The minimum direct gap and electron affinity given here for 12 films that contain germanium came from r2SCAN calculations run in VASP. Before these calculations, all structures were relaxed with PBEsol.

```
crystal           crystal structure                               film  minimum direct gap (eV)  electron affinity (eV)
GeS2(110)                     I-42d                              9.8 Å                      2.3                     4.6
Zn2GeSn2O8(100)                C2/m                             15.6 Å                      2.2                     5.3
MgGeN2(100)                  Pna2_1                             13.7 Å                      1.9                     3.2
ZnGeN2(010)                  P2_1/c                              9.6 Å                      1.8                     4.2
GeSb2Se4(11-20)                R-3m                              3.9 Å                      1.6                     4.0
GeSn2Te2S(11-20)               P3m1                              4.2 Å                      1.3                     3.7
Si2Ge2Br(010)                     –  13 Å, H-capped, Br at the surface                      0.8                     4.9
ZrGeTe4(110)                 Cmc2_1                              7.7 Å                      0.7                     4.2
GeTe(11-20)                     R3m                             12.5 Å                      0.7                     4.0
GeSe(11-20)                     R3m                             21.5 Å                      0.5                     4.2
SnGeSiC(11-20)                 P3m1                              7.4 Å                      0.5                     4.3
Cu2GeSe3(010)                    Cc                             17.6 Å                      0.3                     4.8
```

At the two ends of the range of electron affinity stood Zn2GeSn2O8(100) with 5.3 eV and MgGeN2(100) with 3.2 eV. In this set, the minimum direct gap did not follow the electron affinity in any clear way.